## Crystals of two elements: volume per atom and maximum atomic spin moment

Here is what I got for 18 crystals of two elements. The table lists their volume per atom and maximum atomic spin moment, all calculated with RPBE in GPAW.

| crystal | volume per atom (Å³) | max. spin moment of an atom (μB) |
|---|---|---|
| RuMo (CsCl type) | 15.2 | 0.409 |
| CeAl4 (I4/mmm) | 21.0 | 0.690 |
| AlFe (CsCl type) | 12.3 | 0.770 |
| Ru3Mo (Fm-3m) | 14.9 | 1.155 |
| VPd3 (Cu3Au type) | 15.2 | 1.437 |
| Co2Cu (P4/mmm) | 14.3 | 1.830 |
| FeSn2 (P4/mmm) | 21.3 | 1.901 |
| Ga2Fe (P4/mmm) | 15.6 | 2.240 |
| AlFe3 (Fm-3m) | 12.3 | 2.430 |
| GaFe3 (Fm-3m) | 12.5 | 2.457 |
| Fe3Ge (Fm-3m) | 12.2 | 2.550 |
| Fe3Si (Fm-3m) | 11.4 | 2.568 |
| MnAl (CsCl type) | 13.9 | 2.616 |
| Fe3Pt (Cu3Au type) | 13.5 | 2.789 |
| FePt (CsCl type) | 14.7 | 3.054 |
| MnZn (CsCl type) | 14.4 | 3.415 |
| MnHg (CsCl type) | 18.9 | 3.814 |
| MnAu (CsCl type) | 17.1 | 3.892 |

- The maximum atomic spin moment ranges from 0.409 μB for RuMo up to 3.892 μB for MnAu.
- In this set, the maximum atomic spin moment and the volume per atom don't seem to be connected in any obvious way.
- Taking only the 4 crystals that contain manganese, the average maximum atomic spin moment is 3.434 μB. The remaining crystals average 1.877 μB.